## Computed electron–phonon coupling constant, formation energy and electron mean free path at 300 K of selected crystals that contain cobalt

The following table gives calculated electron–phonon coupling constant, formation energy and electron mean free path at 300 K for 6 crystals that contain cobalt. The calculations used PBEsol and were carried out with the unnamed code.

| crystal | electron–phonon coupling λ | formation energy (eV/atom) | electron mean free path at 300 K (nm) |
|---|---|---|---|
| Ta2CoNi (Pmmm) | 0.65 | −0.155 | 3.4 |
| CoNiGe2 (Pmc2_1) | 0.32 | −0.347 | 4.4 |
| TaCo6W (P-6m2) | 0.21 | −0.210 | 8.4 |
| Al2CoCu (Heusler) | 0.34 | −0.384 | 10.6 |
| CoNiSi4 (P4/mmm) | 0.22 | −0.560 | 21.9 |
| Al3CoCu (P3m1) | 0.13 | −0.411 | 25.2 |

As a tendency, the formation energy is lower for crystals whose electron mean free path at 300 K is longer. One case that departs from this is TaCo6W, whose electron mean free path at 300 K of 8.4 nm exceeds the 4.4 nm of CoNiGe2, while its formation energy of −0.210 eV/atom is higher than the −0.347 eV/atom of CoNiGe2. Ta2CoNi shows the highest formation energy in the set, −0.155 eV/atom, while CoNiSi4 shows the lowest, −0.560 eV/atom.